**Calculated maximum atomic spin moment and maximum gap near the Fermi level of point defects in crystals that contain germanium**

Listed below are the maximum atomic spin moment and maximum gap near the Fermi level of 9 point defects in crystals that contain germanium, as calculated using RPBE and the SIESTA code. Structural relaxation had been carried out beforehand using PBEsol.

\begin{tabular}{lrrrr}
\hline
crystal & crystal structure & defect & max. spin moment of an atom (μB) & max. gap near the Fermi level (eV) \\
\hline
TiSiGeSnO8 & Imm2 & P-doped, cell of 36 atoms & 0.717 & 0.666 \\
GeSnS4 & I-4 & Sb-doped, cell of 30 atoms & 0.194 & 1.182 \\
GeSnO4 & P-42\_1m & Ge vacancy, cell of 23 atoms & 0.616 & 1.283 \\
GeO2 & P4\_2/mnm & Ge vacancy, cell of 23 atoms & 0.563 & 1.698 \\
MgZnGeO4 & Imma & Ge vacancy, cell of 27 atoms & 0.496 & 2.120 \\
Si3Ge3N8 & Pm & Ge vacancy (site 2 of 3), cell of 27 atoms & 0.892 & 2.402 \\
SrTiGeO5 & P2\_1/c & O vacancy (site 4 of 5), cell of 31 atoms & 0.667 & 2.536 \\
Si4GeSnN8 & P1 & Ga-doped, cell of 28 atoms & 0.171 & 2.593 \\
Si2GeN4 & Pm & Ge vacancy (site 2 of 2), cell of 27 atoms & 0.999 & 3.027 \\
\hline
\end{tabular}

A comparison of the maximum atomic spin moment with the maximum gap near the Fermi level reveals no clear trend for the crystals listed. Averaged over the 3 crystals that contain nitrogen, the maximum gap near the Fermi level is 2.674 eV, and over the others 1.581 eV. Of all entries, the Ge vacancy in Si2GeN4 shows the largest maximum gap near the Fermi level, 3.027 eV, and P-doped TiSiGeSnO8 the smallest, 0.666 eV.